The table lists shear modulus, elastic constant C11, volume per atom and elastic constant C12 for 19 crystals of three elements, calculated with PBEsol in the unnamed code.

```
crystal,structure,shear modulus (GPa),C11 (GPa),volume per atom (Å³),C12 (GPa)
Hg2SeS,P3m1,14.82,75.9,27.1,48
ScAgSe2,I-42d,6.66,60.2,26.6,50
Al2SbAs,R3m,32.93,109.8,25.9,38
In2TeS4,I4/m,14.64,46.1,25.4,-5
SrCaS2,P4/mmm,37.56,104.1,24.6,46
AlInP2,I-42d,38.67,110.8,22.7,59
Sc2GeTe,R-3m,41.82,125.3,22.4,42
Ga5AsP4,R3m,50.96,158.2,20.6,48
TmInAu2,Heusler,22.29,109.5,20.4,83
ScPdSi,P-62m,72.55,237.4,16.0,79
MgNbPt2,P4/mmm,96.71,340.9,15.6,73
GaBP2,P3m1,73.35,199.1,15.6,64
InCu3O2,R-3m,9.81,76.6,15.4,41
HfTaC,R3m,56.36,357.2,14.7,119
Ta2Nb4C3,P-3m1,101.32,448.9,13.8,155
Al2CuPt,P4/mmm,49.30,258.1,13.7,86
Ca3NbO4,Pm-3m,89.63,302.6,12.4,72
Zr3Si3N8,R3,72.26,250.6,11.6,119
Ta2MoC3,P-3m1,210.65,610.5,10.7,186
```

The highest elastic constant C11 belongs to Ta2MoC3, at 610.5 GPa. The lowest belongs to In2TeS4, at 46.1 GPa. Elastic constant C11 and shear modulus tend to rise together: where elastic constant C11 is higher, shear modulus is mostly higher. Against the tendency: elastic constant C11 357.2 GPa for HfTaC and 199.1 GPa for GaBP2, shear modulus 56.36 GPa and 73.35 GPa. The shear modulus of HfTaC is thus lower despite its higher elastic constant C11. Mean elastic constant C11: 472.2 GPa for the 3 crystals that contain carbon, 160.3 GPa for the rest.